## Calculated work function, mean nearest-neighbour distance, density of states near the Fermi level and maximum atomic spin moment for films with (010) faces

Below are 6 films with (010) faces with their work function, mean nearest-neighbour distance, density of states near the Fermi level and maximum atomic spin moment. All values were calculated with PBE using VASP.

\begin{tabular}{lrrrrrr}
\hline
crystal & crystal structure & film & work function (eV) & mean nearest-neighbour distance (Å) & DOS within 0.2 eV of the Fermi level (states/eV per atom) & max. spin moment of an atom (μB) \\
\hline
Zn2CrTe3(010) & Imm2 & 6.6 Å & 4.9 & 2.63 & 0.7 & 3.580 \\
FeCo(010) & Cmmm & 4.0 Å & 4.8 & 2.39 & 0.9 & 2.827 \\
Fe3Pd(010) & Cmmm & 4.2 Å & 4.8 & 2.47 & 0.9 & 2.831 \\
FeNiB2(010) & Amm2 & 5.8 Å & 4.7 & 1.92 & 0.6 & 2.002 \\
HfTi2NbSi4(010) & – & 10 Å, Nb at the surface & 4.1 & 2.50 & 0.7 & 0.120 \\
TaNi2Pd2Si2Ge(010) & – & 12 Å, Ta at the surface & 4.1 & 2.40 & 0.6 & 0.568 \\
\hline
\end{tabular}

The mean work function is 4.8 eV over the 3 crystals that contain iron and 4.4 eV over the remainder. The work function and the maximum atomic spin moment broadly move together: crystals with a larger work function generally have a larger maximum atomic spin moment.